**Crystals of space group Pmmn: calculated density and formation energy**

Calculations with SevenNet-0 in SevenNet were carried out for 17 crystals of space group Pmmn, and the resulting density and formation energy are collected below.

```
crystal    density (g/cm³)  formation energy (eV/atom)
Ca2Mg2OF6             3.01                      -3.470
Nb2O5                 4.29                      -2.573
TiSi2SnO8             4.95                      -2.398
MgZnO2                5.10                      -2.040
Ti2CN                 5.12                      -1.396
ZnSnO2                6.06                      -1.088
AlCu3                 7.28                      -0.199
Ta2O5                 7.41                      -2.887
ZrHfO4                8.03                      -3.433
Cu3Ge                 8.54                      -0.011
Cu3Sn                 8.88                      -0.003
NiCu2Sn               9.22                      -0.068
NiAg2Sn               9.51                       0.029
NiPd                 10.32                       0.063
NiPd2Sn              10.47                      -0.382
TaNi3                12.01                      -0.376
InAu3                15.40                      -0.135
```

- A general tendency is seen: as the formation energy becomes higher, the density mostly becomes higher too.
- The tendency does not hold for Cu3Ge compared with NiPd2Sn. With formation energy values of -0.011 eV/atom and -0.382 eV/atom, their densities are 8.54 g/cm³ and 10.47 g/cm³, so the density of Cu3Ge is lower.
- The highest density in the table is found for InAu3 (15.40 g/cm³), the lowest for Ca2Mg2OF6 (3.01 g/cm³).
- Although the formation energy is almost equal for Ca2Mg2OF6 and ZrHfO4 (-3.470 eV/atom against -3.433 eV/atom), the density differs clearly, at 3.01 g/cm³ and 8.03 g/cm³.